Calculated mean nearest-neighbour distance, formation energy and elastic constant C44 of crystals that contain caesium

Below are calculated values of mean nearest-neighbour distance, formation energy and elastic constant C44 for 8 crystals that contain caesium. The calculations used PBEsol in VASP.

```
crystal    structure  mean nearest-neighbour distance (Å)  formation energy (eV/atom)  C44 (GPa)
Cs2Sn2O3        R-3m                               2.3823                     -1.4864         10
Cs3MgCl5      I4/mcm                               2.8292                     -2.0083         11
CsRbSnBr6      F-43m                               2.8807                     -1.3878          8
Cs2NaInF6      Fm-3m                               2.3296                     -2.7712         22
Cs2NiO2       I4/mmm                               2.2194                     -1.1515          7
Cs3CdCl5      I4/mcm                               2.9014                     -1.7446         10
Cs3I2Br       I4/mmm                               3.6936                     -1.7578          2
CsRbCl2        P-3m1                               3.3309                     -1.9660         10
```

Crystals with a higher formation energy mostly have a lower elastic constant C44. The tendency has exceptions. Cs2Sn2O3 and Cs3I2Br do not fit the tendency. The formation energy is -1.4864 eV/atom for Cs2Sn2O3 and -1.7578 eV/atom for Cs3I2Br. The elastic constant C44 is 10 GPa for Cs2Sn2O3 and 2 GPa for Cs3I2Br, so the elastic constant C44 of Cs2Sn2O3 is higher. Cs2NaInF6 has the highest elastic constant C44 in the table, at 22 GPa. Cs3I2Br has the lowest, at 2 GPa.